# Table of volume per atom and density for crystals that contain aluminium

Each row of the table is one of 10 crystals that contain aluminium. The columns hold volume per atom and density. These were obtained from calculations with PET-OMat-S in UPET.

| crystal | structure | volume per atom (Å³) | density (g/cm³) |
|---|---|---|---|
| Al3Pt5 | Pbam | 14.84 | 14.8 |
| DyAlO3 | R-3c | 10.33 | 7.6 |
| Al4CoNi2Ru | R-3m | 12.35 | 6.5 |
| Al3Cu2Rh | Fmm2 | 14.14 | 6.1 |
| AlNiCu | half-Heusler | 14.34 | 5.8 |
| Al6AuSn | P4/nmm | 18.13 | 5.5 |
| Ti2AlCu | Cmmm | 15.27 | 5.1 |
| Al2GaInO6 | P-6m2 | 11.23 | 4.9 |
| Sc2Al2GaN5 | Imm2 | 12.38 | 3.8 |
| YAl3N4 | P3m1 | 12.38 | 3.8 |

Of all crystals in the table, Al6AuSn has the largest volume per atom, with 18.13 Å³. DyAlO3 has the smallest, with 10.33 Å³. The volume per atom does not follow the density in any clear way here. The workflow computes density from two quantities. These are the mean atomic mass in u and the volume per atom in Å³. Their quotient, times 1.6605, is the density in g/cm³.